## Distance to the site's neighbours and change in volume per atom for a set of point defects in crystals that contain molybdenum

For 10 point defects in crystals that contain molybdenum we tabulate the distance to the site's neighbours and change in volume per atom. These are computed results, obtained with PET-OMAD-S using UPET.

```
crystal,crystal structure,defect,mean distance to neighbours (Å),change in volume (%)
TaW2Mo2C5,P3m1,16.7% Mn,2.1279,-1.5
WMo2,CdI2 type,11.1% Cr,2.6843,-1.0
ZrMoN2,P-6m2,11.1% Hf,2.2510,-0.2
MoSiGe,Pmn2_1,12.5% Al,2.7200,0.0
Mo3Ge,Pm-3n,16.7% W,2.8525,0.4
Mo,bcc,"Cd-doped, cell of 32 atoms",2.7832,0.6
WMo3,Cmmm,8.33% Ta,2.7324,0.8
TlMo6Se8,R-3,"Br-doped, cell of 30 atoms",2.5502,0.8
ReMoO6,P4mm,"Nb-doped, cell of 32 atoms",1.9591,1.5
TaCo2Mo,Cmmm,25% Pd,2.6836,4.5
```

The distance to the site's neighbours ranges from 1.9591 Å for Nb-doped ReMoO6 up to 2.8525 Å for Mo3Ge with 16.7% W. Across the table, the distance to the site's neighbours does not follow the change in volume per atom in any clear way.